## Table of formation energy, net spin moment per atom and volume per atom for crystals that contain silicon

Calculations with PBEsol, performed in VASP, provide the formation energy, net spin moment per atom and volume per atom of the 7 crystals that contain silicon tabulated below.

```
crystal     structure  formation energy (eV/atom)  net moment per atom (μB)  volume per atom (Å³)
Mn2Al2SiGe       P4mm                       −0.29                      0.56                14.011
CuSi2SnO6        C2/c                       −2.04                      0.10                12.778
CrRu2Si       Heusler                       −0.41                      0.50                12.555
LuTiSi2O7        C2/c                       −3.04                      0.09                11.750
CrCoSi       P6_3/mmc                       −0.36                      0.60                11.061
Cr6AlSiC4       P-6m2                       −0.13                      0.27                 9.858
Ru3SiO8          Immm                       −1.49                      0.11                 9.716
```

Crystals with a higher formation energy tend to have a larger net spin moment per atom as well, although the relation is not strict. The trend does not hold for all pairs. The formation energy of Cr6AlSiC4 is higher than that of CrCoSi (−0.13 eV/atom against −0.36 eV/atom), but its net spin moment per atom is smaller (0.27 μB against 0.60 μB). The formation energy ranges from −3.04 eV/atom for LuTiSi2O7 to −0.13 eV/atom for Cr6AlSiC4.